**Point defects in crystals that contain sulfur: distance to the site's neighbours and maximum gap near the Fermi level**

This table holds distance to the site's neighbours and maximum gap near the Fermi level of 11 point defects in crystals that contain sulfur. None of it is measured. I calculated everything with r2SCAN+D3(BJ) in the unnamed plane-wave code.

| crystal | crystal structure | defect | mean distance to neighbours (Å) | max. gap near the Fermi level (eV) |
|---|---|---|---|---|
| CuBS2 | I-42d | Ag-doped, cell of 40 atoms | 2.4147 | 1.949 |
| ZrSO | P4/nmm | Lu-doped, cell of 24 atoms | 2.2524 | 1.387 |
| MoSeS | R3m | 11.1% Cl, −3% biaxial strain in the (0001) plane | 2.4649 | 1.067 |
| WMoS4 | Cm | Se-doped, cell of 36 atoms | 2.5236 | 1.026 |
| Al8Se5S3 | P3m1 | Zn-doped, cell of 48 atoms | 2.4398 | 0.929 |
| Cd8TeSe3S4 | Pm | P-doped, cell of 32 atoms | 2.4885 | 0.872 |
| WSeS | P-6m2 | Te-doped, cell of 48 atoms | 2.6907 | 0.782 |
| Hf2PtS6 | P-3m1 | P-doped, cell of 36 atoms | 2.5403 | 0.640 |
| WMoSe2S2 | Pm | 25% Re | 2.4428 | 0.637 |
| ZrS2 | CdI2 type | As-doped, cell of 27 atoms | 2.6875 | 0.569 |
| WS2 | P6_3/mmc | Te-doped, cell of 24 atoms | 2.5429 | 0.265 |

Crystals with a larger distance to the site's neighbours mostly have a smaller maximum gap near the Fermi level. One exception: Se-doped WMoS4 has a larger distance to the site's neighbours than WMoSe2S2 with 25% Re, 2.5236 Å against 2.4428 Å, but its maximum gap near the Fermi level is larger, 1.026 eV against 0.637 eV. The maximum gap near the Fermi level is largest for Ag-doped CuBS2, with 1.949 eV, and smallest for Te-doped WS2, with 0.265 eV.